The following table gives calculated values for the maximum shift of a host atom, outward shift of the neighbours and defect formation energy of 16 point defects in crystals that contain mercury. The calculations were carried out in UPET with PET-OMat-S+D3(BJ).

```
crystal      crystal structure                                                                       defect  max. shift of a host atom (Å)  mean outward shift of neighbours (Å)  defect formation energy (eV)
MgHgI4                  P2_1/m                                           I-on-Hg antisite, cell of 24 atoms                          0.859                                  0.18                          1.19
HgZnTe2                    R3m       Zn vacancy, +2.4% biaxial strain in the (0001) plane, cell of 27 atoms                          0.416                                 -0.13                          1.70
ZnCdHgSe3                 Imm2                                                 Zn vacancy, cell of 29 atoms                          0.202                                 -0.16                          2.85
CdHgTeSe                  P3m1                                                 Se vacancy, cell of 35 atoms                          2.037                                 -0.16                          1.64
GaCuHg2Se4               I-42m                                                 Se vacancy, cell of 31 atoms                          0.946                                 -0.31                          1.76
Zn4HgSe2S3                 R3m                            Hg-on-Zn antisite (site 4 of 4), cell of 30 atoms                          0.184                                  0.18                          1.37
SrCa3Hg2Sn2              P-4m2                                          Ca-on-Hg antisite, cell of 32 atoms                          0.180                                  0.03                          0.77
In2HgTe4                   I-4                                   In vacancy (site 1 of 2), cell of 34 atoms                          1.066                                 -0.81                          2.42
CdHg3Te4                 P-43m                                                 Cd vacancy, cell of 31 atoms                          0.403                                 -0.40                          1.64
Cs4CdHgTe2                R-3m  Cd-on-Hg antisite, −2% biaxial strain in the (0001) plane, cell of 32 atoms                          0.014                                  0.01                          0.64
CuAgHgSnTe4                I-4                                          Hg-on-Cu antisite, cell of 32 atoms                          0.271                                  0.26                          0.23
Zn2CdHg3Te6                 Cm                            Hg-on-Zn antisite (site 2 of 2), cell of 24 atoms                          0.180                                  0.14                          0.58
Cd5HgS6                     Cm                                    S vacancy (site 3 of 6), cell of 23 atoms                          0.628                                 -0.25                          2.78
Cd3HgTe4                    Pm                                                 Hg vacancy, cell of 31 atoms                          0.424                                 -0.38                          1.50
LiHgP                      R3m          Hg vacancy, +3% biaxial strain in the (111) plane, cell of 23 atoms                          0.428                                  0.00                          1.70
AgHgAsS3                    Cc                                                 Hg vacancy, cell of 35 atoms                          0.303                                 -0.11                          1.50
```

Of the crystals in the table, the Hg-on-Cu antisite in CuAgHgSnTe4 has the largest outward shift of the neighbours, 0.26 Å, and the In vacancy in In2HgTe4 has the smallest, -0.81 Å. Broadly speaking, the defect formation energy decreases as the outward shift of the neighbours increases in this set, so that a larger outward shift of the neighbours generally means a lower defect formation energy. The tendency does not hold for every pair. Compare the Zn vacancy in ZnCdHgSe3 and the Cd vacancy in CdHg3Te4: the Zn vacancy in ZnCdHgSe3 has the larger outward shift of the neighbours (-0.16 Å against -0.40 Å), while its defect formation energy is higher (2.85 eV against 1.64 eV). All defects in this section are neutral. Their energies are given for atoms exchanged with the pure elements.